Calculations with PBEsol, performed in the unnamed plane-wave code, provide the lattice parameter a and elastic constant C12 of the 7 crystals of the Cu3Au type that contain copper gathered in the following table.

| crystal | a (Å) | C12 (GPa) |
|---|---|---|
| CoCu3 | 3.543 | 160.71 |
| FeCu3 | 3.579 | 157.63 |
| Cu3Pt | 3.667 | 177.14 |
| Cu3Au | 3.712 | 149.01 |
| Li3Cu | 3.891 | 24.10 |
| CuAg3 | 3.949 | 114.36 |
| Cd3Cu | 4.144 | 71.34 |

The highest elastic constant C12 in the table belongs to Cu3Pt (177.14 GPa), and the lowest to Li3Cu (24.10 GPa). A larger lattice parameter a generally goes along with a lower elastic constant C12 in this set. Among the departures from this tendency is Cu3Pt. Its lattice parameter a of 3.667 Å exceeds the 3.543 Å of CoCu3, whereas its elastic constant C12 (177.14 GPa) is higher than the 160.71 GPa found for CoCu3.